**Defect formation energy and gap between filled and empty levels of sulfur interstitials**

The table below covers 7 sulfur interstitials. The defect formation energy and gap between filled and empty levels in it were calculated with PBEsol, using the unnamed code.

\begin{tabular}{lrrrr}
\hline
crystal & crystal structure & defect & defect formation energy (eV) & gap between filled and empty levels (eV) \\
\hline
ZnS & R3m & S interstitial, cell of 31 atoms & 3.92 & 1.28 \\
Zn3CdSeS3 & Cm & S interstitial, cell of 33 atoms & 1.91 & 1.13 \\
Sb4Te3S3 & P-1 & S interstitial, cell of 31 atoms & 1.82 & 0.00 \\
CdS & zinc blende & S interstitial, cell of 33 atoms & 1.54 & 0.72 \\
Pb7Te5S2 & R-3m & S interstitial, cell of 43 atoms & 0.98 & 0.45 \\
Ge3Sn3Te5S & P1 & S interstitial, cell of 25 atoms & 0.73 & 0.07 \\
K2HfSb2S6 & P-3 & S interstitial, cell of 34 atoms & 0.72 & 1.45 \\
\hline
\end{tabular}

Among these crystals, the S interstitial in K2HfSb2S6 has the largest gap between filled and empty levels, 1.45 eV, while the S interstitial in Sb4Te3S3 has the smallest, 0.00 eV. Defect formation energy and gap between filled and empty levels don't seem to be connected in any clear way for these crystals. For the S interstitial in Ge3Sn3Te5S and the S interstitial in K2HfSb2S6 the defect formation energy hardly differs (0.73 eV and 0.72 eV), while the gap between filled and empty levels clearly does (0.07 eV and 1.45 eV). Take the 3 crystals that contain tellurium. Their mean gap between filled and empty levels is 0.17 eV. For the remaining crystals it's 1.15 eV. The energies below are for neutral defects, with atoms exchanged with the pure elements.